**Computed net spin moment per atom and electron affinity of single layers**

We calculated the net spin moment per atom and electron affinity of 6 single layers with LDA in GPAW. The table gives the values. Structural relaxation had been carried out earlier with PBEsol, and the relaxed structures were used as given.

```
crystal,net moment per atom (μB),electron affinity (eV)
CrCoCl6,0.38,5.578
CrCoS2Br2,0.50,5.700
CrGeTe3,0.60,4.937
MnBi2Te4,0.71,4.488
MnBi2Se4,0.71,4.827
MnBi2S4,0.71,5.049
```

- Averaged over the 3 crystals that contain chromium, the net spin moment per atom was 0.49 μB. For the other crystals, the mean was 0.71 μB.
- Crystals with a larger electron affinity mostly had a smaller net spin moment per atom.
- Against this tendency, CrCoS2Br2 had a larger electron affinity than CrCoCl6 (5.700 eV against 5.578 eV) but a net spin moment per atom that was larger (0.50 μB against 0.38 μB).